**Calculated values of density and maximum atomic spin moment across crystals that contain zinc**

Using optB88-vdW as implemented in SIESTA 5.4.2, we computed the density and maximum atomic spin moment of 11 crystals that contain zinc. The table below summarizes these values.

```
crystal             density (g/cm³)  max. spin moment of an atom (μB)
Rb2ZnNiCl6 (P-3m1)            3.404                              1.43
MgV2ZnF10 (C2)                3.597                              1.84
MgZnFe2F10 (C2)               3.691                              4.14
ZnCu2Cl6 (C2/m)               3.703                              0.46
MgZnCo2F10 (C2)               3.828                              3.06
MnZnO2 (Pmc2_1)               4.921                              4.52
ZnCoSe2 (P-4m2)               5.333                              2.10
Zn2CdCuO4 (Pm)                6.001                              0.56
MnZn (CsCl type)              7.615                              2.82
ZnFe (CsCl type)              8.200                              2.06
ZnFeNi2 (Pmmm)                8.597                              2.67
```

Among these crystals, MnZnO2 has the largest maximum atomic spin moment at 4.52 μB, while ZnCu2Cl6 has the smallest at 0.46 μB. No clear connection between the maximum atomic spin moment and the density emerges from these values. With an almost equal maximum atomic spin moment, 2.10 μB for ZnCoSe2 and 2.06 μB for ZnFe, the two crystals still differ clearly in their density: 5.333 g/cm³ against 8.200 g/cm³.